Crystals that contain nickel: band gap on the k-point mesh and formation energy

This table holds calculated band gap on the k-point mesh and formation energy of 20 crystals that contain nickel. Method: PBE+U, program: VASP. Gaps under 0.1 eV are given as zero.

| crystal | structure | gap on the k-point mesh (eV) | formation energy (eV/atom) |
|---|---|---|---|
| Rb2Ni2Si2O7 | P-31m | 4.3 | -2.27 |
| ZrNiO3 | R-3 | 4.0 | -2.75 |
| Ba3SrNi2O6 | Cc | 2.8 | -2.34 |
| Ba2NiMoO6 | Fm-3m | 2.6 | -2.52 |
| K2Ni2O3 | P4_32_12 | 2.1 | -1.16 |
| Nd2NiPtO6 | P2_1/c | 1.9 | -2.51 |
| Ni3Sn4PbO12 | Im-3 | 1.7 | -1.70 |
| V4Ni2O9F3 | Amm2 | 1.5 | -2.29 |
| V2NiO3F3 | Pc | 1.1 | -2.50 |
| Sr3NiBiO6 | C2/c | 0.3 | -2.24 |
| Cs4NiCuF8 | P4/mmm | 0.2 | -2.61 |
| V2Ni2AgO8 | P2_1/c | 0.2 | -1.70 |
| Sm7Eu4Mg9Ni4 | Cmmm | 0.0 | -0.14 |
| GdYNi2P8 | I4/mmm | 0.0 | -0.19 |
| EuDyNi2Pb | P4_2/mnm | 0.0 | -0.30 |
| CdNiCuF6 | P-31c | 0.0 | -2.19 |
| LaEuGa7Ni | P4mm | 0.0 | -0.52 |
| EuYMg2Ni8 | R3m | 0.0 | -0.26 |
| SrMn2NiO6 | C2/m | 0.0 | -1.96 |
| Zn2Co3NiO8 | R-3m | 0.0 | -1.45 |

Crystals with a higher formation energy mostly have a smaller band gap on the k-point mesh. An exception: K2Ni2O3 has a higher formation energy than Cs4NiCuF8 (-1.16 eV/atom against -2.61 eV/atom), while its band gap on the k-point mesh is larger (2.1 eV against 0.2 eV). Split by whether they contain oxygen, the crystals give mean band gap on the k-point mesh values of 1.7 eV (13 crystals) and 0.0 eV (the rest).

Some of these crystals exist only on paper. Calculations like these do not tell whether all of them can be made.